For 12 carbon vacancies, the table gives defect formation energy, maximum shift of a host atom and outward shift of the neighbours. Everything in it was computed with PET-OMat-S+D3(BJ) in UPET.

| crystal | crystal structure | defect | defect formation energy (eV) | max. shift of a host atom (Å) | mean outward shift of neighbours (Å) |
|---|---|---|---|---|---|
| SiC | P6_3mc | C vacancy (site 2 of 2), cell of 31 atoms | 3.67 | 0.04 | 0.02 |
| Si4PbC5 | I-4 | C vacancy (4-fold site), cell of 29 atoms | 3.73 | 0.05 | 0.05 |
| Si7SnC8 | Pm | C vacancy (site 6 of 8), cell of 31 atoms | 3.65 | 0.08 | 0.02 |
| Si5SnC6 | P3m1 | C vacancy (site 4 of 6), cell of 47 atoms | 3.35 | 0.08 | 0.05 |
| GeSiC2 | P-4m2 | C vacancy, cell of 31 atoms | 2.96 | 0.09 | -0.01 |
| Si4SnC5 | R3m | C vacancy (site 2 of 5), cell of 39 atoms | -0.50 | 0.11 | -0.04 |
| TiSiC2 | P3m1 | C vacancy (next to 1 Si and 3 Ti), cell of 35 atoms | 0.22 | 0.16 | -0.10 |
| Ga2CS | Cm | C vacancy, +3.6% biaxial strain in the (10-10) plane, cell of 31 atoms | 0.39 | 0.40 | 0.11 |
| SrC2 | I4/mmm | C vacancy, cell of 47 atoms | 3.15 | 0.42 | -0.42 |
| CaC2 | I4/mmm | C vacancy, cell of 47 atoms | 3.00 | 0.43 | -0.43 |
| Si5GeSnC5 | Cm | C vacancy (site 3 of 3), cell of 35 atoms | 0.39 | 0.44 | 0.01 |
| SiSnC2 | P3m1 | C vacancy (next to 3 Si and 1 Sn), cell of 31 atoms | 2.57 | 0.44 | 0.25 |

As far as this table goes, the outward shift of the neighbours doesn't follow the defect formation energy in any consistent way. The mean outward shift of the neighbours is 0.03 Å among the 9 crystals that contain silicon and -0.25 Å among the remaining ones. The C vacancy in GeSiC2 and the C vacancy in CaC2 are practically tied on defect formation energy (2.96 eV vs. 3.00 eV), while the outward shift of the neighbours differs clearly (-0.01 Å vs. -0.43 Å).

For the defect energies, the atoms are taken from or given to the pure elements, and the defects carry no charge.